The table lists the maximum atomic spin moment and Fermi velocity of 16 crystals that contain copper. All values were calculated with LAK in VASP. The crystal structures were relaxed beforehand with PBE.

```
crystal	structure	max. spin moment of an atom (μB)	mean Fermi velocity (×10⁵ m/s)
MnCuS2	R-3m	4.16	6.0
Fe2CoCu	P2/m	2.95	3.9
CoCuPt	I4mm	2.19	5.3
InCo2Cu	P3m1	2.15	2.5
CoNiCu	I4mm	2.06	3.8
CoNiCu	P3m1	2.03	4.1
CoCu	Cmme	2.02	4.8
Co2CuAg	P3m1	2.01	5.1
CoCu	NiAs type	2.00	5.9
CoCu	WC type	1.99	5.8
CoCuRu	I4mm	1.95	3.9
CoCuHg2	P4/mmm	1.93	3.8
CoCu	P-3m1	1.90	6.3
Al2CoCu	P4/mmm	0.94	5.8
TiCu	Pmma	0.72	3.4
TiAlNiCu	P4mm	0.64	4.2
```

For MnCuS2, the maximum atomic spin moment is 4.16 μB. No other crystal here reaches that. At the other end stands TiAlNiCu, with 0.64 μB. Knowing the Fermi velocity of a crystal in this table says little about its maximum atomic spin moment.